Calculated densities of states near the Fermi level of crystals that contain molybdenum

The table below gives the densities of states near the Fermi level of 9 crystals that contain molybdenum, calculated with PW91 in VASP. All structures had first been relaxed with PBEsol, and the calculations were made on those. The mean atomic mass in the table is not a result of the calculations. It follows directly from the formula.

```
crystal	structure	mean atomic mass (u)	DOS within 0.2 eV of the Fermi level (states/eV per atom)
TiCoMo	Ima2	67.58	1.04
In6FeMo	C2/m	105.09	0.58
Ga6FeMo	C2/m	71.27	0.57
W3Mo2	C2/m	148.68	0.52
Al6FeMo	C2/m	39.21	0.51
MoP	NiAs type	63.46	0.43
NbMoN2	P-3m1	54.22	0.39
MoN	P6_3/mmc	54.98	0.38
MoC	NiAs type	53.98	0.38
```

For Al6FeMo 0.51 states/eV per atom, Ga6FeMo 0.57 states/eV per atom, In6FeMo 0.58 states/eV per atom, in which one element is replaced by the next one down its group, the density of states near the Fermi level rises each time. There is a general tendency for the density of states near the Fermi level to be higher where the mean atomic mass is higher. This does not hold for W3Mo2 and TiCoMo. The mean atomic mass of W3Mo2 is higher, at 148.68 u against 67.58 u, but its density of states near the Fermi level is lower, at 0.52 states/eV per atom against 1.04 states/eV per atom. Comparing MoN with Al6FeMo gives a further counterexample: the mean atomic mass is 54.98 u for MoN and 39.21 u for Al6FeMo, whereas the density of states near the Fermi level is 0.38 states/eV per atom for MoN and 0.51 states/eV per atom for Al6FeMo, so the density of states near the Fermi level of MoN is lower despite its higher mean atomic mass.